## Summary of density of states near the Fermi level and density of states at the Fermi level in crystals of two elements

Using FLEUR MaX-R8.1 with PBE, we computed the density of states near the Fermi level and density of states at the Fermi level of 15 crystals of two elements. The table summarizes the results. Structural relaxation was done separately, with PBEsol. No calculation is needed for the mean atomic mass, which the formula fixes.

```
crystal    structure  DOS within 0.2 eV of the Fermi level (states/eV per atom)  mean atomic mass (u)  DOS at the Fermi level (states/eV per atom)
Al3Sn         I4/mmm                                                        0.4                    50                                          0.4
MoSi2         I4/mmm                                                        0.1                    51                                          0.1
MoC          WC type                                                        0.2                    54                                          0.2
MnCo2      CdI2 type                                                        1.6                    58                                          1.6
NbP          WC type                                                        0.3                    62                                          0.2
Ti3Ag     Cu3Au type                                                        1.8                    63                                          2.2
NbCo2    cubic Laves                                                        1.6                    70                                          1.5
WO2         P4_2/mnm                                                        0.3                    72                                          0.2
YGa2          P6/mmm                                                        0.4                    76                                          0.4
Ti3Au     Cu3Au type                                                        1.6                    85                                          1.7
Ge7Pb           P3m1                                                        0.1                    89                                          0.1
LaGa2         P6/mmm                                                        0.5                    93                                          0.5
TaN            P-62m                                                        0.1                    97                                          0.1
GaPt3     Cu3Au type                                                        0.6                   164                                          0.7
Pt3Sn     Cu3Au type                                                        0.3                   176                                          0.3
```

Looking across the table, density of states near the Fermi level and density of states at the Fermi level mostly move together, a higher density of states near the Fermi level usually meaning a higher density of states at the Fermi level.